Defect formation energy and maximum gap near the Fermi level for a set of nitrogen vacancies

The table below lists the defect formation energy and maximum gap near the Fermi level of 10 nitrogen vacancies. I calculated all values with PBEsol in Quantum ESPRESSO.

```json
[
  {"crystal": "GaAlN2", "crystal structure": "Cm", "defect": "N vacancy (site 3 of 6), cell of 23 atoms", "defect formation energy (eV)": 5.2, "max. gap near the Fermi level (eV)": 2.10},
  {"crystal": "Al2GaN3", "crystal structure": "Cm", "defect": "N vacancy (site 1 of 6), cell of 35 atoms", "defect formation energy (eV)": 4.4, "max. gap near the Fermi level (eV)": 2.46},
  {"crystal": "Si2GeN4", "crystal structure": "P2_1/m", "defect": "N vacancy (site 1 of 4), cell of 27 atoms", "defect formation energy (eV)": 4.5, "max. gap near the Fermi level (eV)": 1.36},
  {"crystal": "Sc3In2N5", "crystal structure": "R-3m", "defect": "N vacancy (next to 6 In), cell of 29 atoms", "defect formation energy (eV)": 1.5, "max. gap near the Fermi level (eV)": 0.35},
  {"crystal": "Sc4InN5", "crystal structure": "I4/m", "defect": "N vacancy (next to 1 In and 5 Sc), cell of 29 atoms", "defect formation energy (eV)": 3.0, "max. gap near the Fermi level (eV)": 0.44},
  {"crystal": "Sc5GaN6", "crystal structure": "Amm2", "defect": "N vacancy (site 5 of 6), cell of 23 atoms", "defect formation energy (eV)": 2.7, "max. gap near the Fermi level (eV)": 0.68},
  {"crystal": "GaInN2", "crystal structure": "P3m1", "defect": "N vacancy (next to 1 Ga and 3 In), +1% biaxial strain in the (0001) plane, cell of 35 atoms", "defect formation energy (eV)": 1.6, "max. gap near the Fermi level (eV)": 1.16},
  {"crystal": "Ge3Sn3N8", "crystal structure": "Imm2", "defect": "N vacancy (site 3 of 4), cell of 27 atoms", "defect formation energy (eV)": 1.3, "max. gap near the Fermi level (eV)": 0.34},
  {"crystal": "Sc2Al3GaN6", "crystal structure": "Cm", "defect": "N vacancy (next to 1 Al, 1 Ga and 2 Sc), cell of 35 atoms", "defect formation energy (eV)": 3.7, "max. gap near the Fermi level (eV)": 1.35},
  {"crystal": "ScInN2", "crystal structure": "R-3m", "defect": "N vacancy, cell of 27 atoms", "defect formation energy (eV)": 2.9, "max. gap near the Fermi level (eV)": 1.47}
]
```

No crystal in the table has a defect formation energy above that of the N vacancy in GaAlN2 (5.2 eV) or below that of the N vacancy in Ge3Sn3N8 (1.3 eV). A larger maximum gap near the Fermi level tends to come with a higher defect formation energy here, although the pattern is not strict. There are exceptions, such as the N vacancy in GaInN2 and the N vacancy in Sc4InN5: the N vacancy in GaInN2 has the larger maximum gap near the Fermi level (1.16 eV against 0.44 eV), yet its defect formation energy is lower (1.6 eV against 3.0 eV). Averaged over the 3 crystals that contain aluminium, the defect formation energy is 4.4 eV, against 2.5 eV for the rest. Each defect is neutral, and its energy counts atoms as exchanged with the pure elements.